**Band gaps for a set of crystals that contain chlorine**

For 15 crystals that contain chlorine, band gaps were calculated with PBEsol using FLEUR MaX-R8.1. The results are given below. Relaxation of the structures had been done separately with PBE. The mean atomic mass is not a calculated result. It follows from the chemical formula.

```
crystal              band gap (eV)  mean atomic mass (u)
NaAu2Br2Cl (P3m1)              0.0                 102.0
Cd2AsCl (P3m1)                 0.0                  83.8
CuAuCl2 (P4/mmm)               0.1                  82.9
CuAgCl2 (P3m1)                 0.2                  60.6
Ag4Br3Cl (Pm-3m)               0.5                  88.3
CsSnBr2Cl (P4/mmm)             0.6                  89.4
LuY2ClO4 (P4/mmm)              1.2                  56.5
Rb2SnBr3Cl3 (Fmm2)             1.6                  70.6
Sr2NCl (R-3m)                  1.8                  56.2
Cs2Pb2Br3Cl3 (Amm2)            1.9                 102.6
LiAgCl2 (Pmn2_1)               2.2                  46.4
Na2BrCl (R-3m)                 4.0                  40.3
KSrCl3 (P4/mbm)                4.6                  46.6
RbMgCl3 (P6_3/mmc)             4.7                  43.2
CsMgCl3 (P6_3/mmc)             4.9                  52.7
```

Band gap and mean atomic mass tend to move in opposite directions here. Crystals with a larger band gap mostly show a lower mean atomic mass. The tendency does not hold for Cs2Pb2Br3Cl3 compared with CuAgCl2. With band gap values of 1.9 eV and 0.2 eV, their mean atomic masses are 102.6 u and 60.6 u, so the mean atomic mass of Cs2Pb2Br3Cl3 is higher. The results do not address whether each crystal can be made. Not all of them have been made, and some exist only on paper.